The following table contains calculated density, volume per atom, band gap and formation energy for 9 crystals of 5 elements. The calculations used PBE as implemented in VASP.

| crystal | structure | density (g/cm³) | volume per atom (Å³) | band gap (eV) | formation energy (eV/atom) |
|---|---|---|---|---|---|
| Na2LiC3N3O3 | Cm | 1.78 | 13.9 | 4.527 | -0.999 |
| KScTaBiO6 | P4mm | 5.84 | 16.2 | 1.664 | -2.192 |
| TiAlRuBiO6 | R3 | 6.97 | 11.5 | 1.142 | -1.932 |
| Al6GaInB4As12 | P1 | 4.33 | 20.6 | 0.462 | -0.122 |
| Li2Ag2Sn2SbAs3 | Fmm2 | 5.44 | 24.8 | 0.000 | -0.190 |
| ZrHfTaNb2N5 | Imm2 | 10.44 | 11.2 | 0.000 | -1.290 |
| Al2In2Sb2AsP | Pm | 4.52 | 29.0 | 0.000 | -0.195 |
| LaYRe4Si2C2 | Amm2 | 10.83 | 16.1 | 0.000 | -0.454 |
| Cd2Hg2TeSeS2 | Pm | 6.24 | 29.8 | 0.000 | -0.352 |

In general, the formation energy is higher where the volume per atom is larger. Cd2Hg2TeSeS2 departs from this tendency: its volume per atom is larger than that of Al6GaInB4As12 (29.8 Å³ against 20.6 Å³), yet its formation energy is lower (-0.352 eV/atom against -0.122 eV/atom). The mean formation energy is -1.708 eV/atom for the 3 crystals that contain oxygen and -0.434 eV/atom for the rest.